### Distance to the site's neighbours and change in volume per atom of sodium-doped crystals that contain tellurium

I calculated the distance to the site's neighbours and change in volume per atom of 8 sodium-doped crystals that contain tellurium with PBEsol. The program used was the unnamed code. The results are collected in the table.

\begin{tabular}{lrrrr}
\hline
crystal & crystal structure & defect & mean distance to neighbours (Å) & change in volume (\%) \\
\hline
SnPb5Te4S2 & Pm & Na-doped, cell of 24 atoms & 3.088 & -1.345 \\
Pb5Te3Se2 & R-3m & Na-doped, cell of 30 atoms & 3.079 & -1.102 \\
PbTe & rock salt & Na-doped, cell of 32 atoms & 3.217 & -1.046 \\
CuAgHgGeTe4 & I-4 & Na-doped, cell of 40 atoms & 2.981 & 0.254 \\
Cu2HgSnTe4 & I-42m & Na-doped, cell of 32 atoms & 2.915 & 0.454 \\
CdTe & zinc blende & Na-doped, cell of 32 atoms & 2.945 & 0.710 \\
ZnTe & wurtzite & Na-doped, cell of 36 atoms & 2.868 & 1.546 \\
LiInTe2 & I-42d & Na-doped, cell of 32 atoms & 2.950 & 2.209 \\
\hline
\end{tabular}

The distance to the site's neighbours ranges from 2.868 Å for Na-doped ZnTe to 3.217 Å for Na-doped PbTe. The distance to the site's neighbours and the change in volume per atom seem to move in opposite directions. There may be exceptions to this. One exception can be seen when Na-doped LiInTe2 is compared with Na-doped Cu2HgSnTe4. Na-doped LiInTe2 has the larger distance to the site's neighbours, 2.950 Å against 2.915 Å. But its change in volume per atom is larger, 2.209 % against 0.454 %. Of the crystals in the table, 3 contain lead. Their mean distance to the site's neighbours is 3.128 Å. The mean distance to the site's neighbours of all others is 2.932 Å.